This table lists the mean nearest-neighbour distance, density of states near the Fermi level and band gap of 14 crystals that contain germanium. The values were calculated with r2SCAN+D3(BJ) in VASP.

| crystal | structure | mean nearest-neighbour distance (Å) | DOS within 0.2 eV of the Fermi level (states/eV per atom) | band gap (eV) |
|---|---|---|---|---|
| BaAuSi2Ge | I4mm | 2.71 | 0.217 | 0.0 |
| ZnGa2GeO6 | P-6m2 | 1.87 | 0.064 | 0.0 |
| BaIn2AuGe | I4mm | 2.84 | 0.300 | 0.0 |
| Ge3Se4S2 | P-3m1 | 2.50 | 0.130 | 0.0 |
| Ge7C | Amm2 | 2.24 | 0.095 | 0.0 |
| GeC | Imm2 | 1.75 | 0.051 | 0.0 |
| MgGeP2 | R-3m | 2.55 | 0.428 | 0.0 |
| Ge3C | P3m1 | 2.14 | 0.076 | 0.0 |
| WGe2 | I4/mmm | 2.66 | 0.201 | 0.0 |
| Hg2GeSnO5 | P3m1 | 2.14 | 0.157 | 0.0 |
| SiGeSn2 | R3m | 2.59 | 0.135 | 0.0 |
| Si2Ge5Sn | P3m1 | 2.44 | 0.057 | 0.0 |
| Si4GeC3 | P-43m | 1.99 | 0.123 | 0.0 |
| HgGeH6 | Fm-3m | 1.73 | 0.120 | 0.0 |

BaIn2AuGe has a mean nearest-neighbour distance of 2.84 Å. This is the largest mean nearest-neighbour distance in the table. HgGeH6 has the smallest mean nearest-neighbour distance, at 1.73 Å. Most crystals with a higher density of states near the Fermi level also show a larger mean nearest-neighbour distance. This does not have to hold for every pair. The trend does not hold for Si4GeC3 and Si2Ge5Sn. Si4GeC3 has a density of states near the Fermi level of 0.123 states/eV per atom, while Si2Ge5Sn has 0.057 states/eV per atom. However, Si4GeC3 has a mean nearest-neighbour distance of 1.99 Å, which is smaller than the 2.44 Å of Si2Ge5Sn. MgGeP2 and BaAuSi2Ge also do not follow the tendency. Of the two, MgGeP2 has the higher density of states near the Fermi level, 0.428 states/eV per atom compared with 0.217 states/eV per atom. Its mean nearest-neighbour distance, however, is smaller. It is 2.55 Å for MgGeP2 and 2.71 Å for BaAuSi2Ge.